Overview of Poisson's ratio, lattice parameter a, shear modulus and transverse speed of sound in crystals of space group Pm that contain platinum

The table lists the Poisson's ratio, lattice parameter a, shear modulus and transverse speed of sound of 8 crystals of space group Pm that contain platinum, calculated with SevenNet-l3i5 in SevenNet.

| crystal | Poisson's ratio | a (Å) | shear modulus (GPa) | transverse speed of sound (km/s) |
|---|---|---|---|---|
| Al7Co4NiPt2 | 0.383 | 6.751 | 47.62 | 2.40 |
| Zr4PdPt3Si4 | 0.348 | 6.668 | 59.09 | 2.47 |
| PdPtSi | 0.432 | 6.331 | 26.87 | 1.47 |
| Hf2NiPt5Si8 | 0.446 | 5.689 | 17.95 | 1.30 |
| HfVNiPt5Si8 | 0.388 | 5.648 | 38.62 | 1.94 |
| Hf2NiPtSi4 | 0.344 | 5.623 | 35.17 | 1.95 |
| NiPdPt2Si4 | 0.389 | 5.516 | 38.18 | 2.00 |
| CoNi2PtSi4 | 0.362 | 5.262 | 50.22 | 2.53 |

Sorting by lattice parameter a gives no clear order in transverse speed of sound.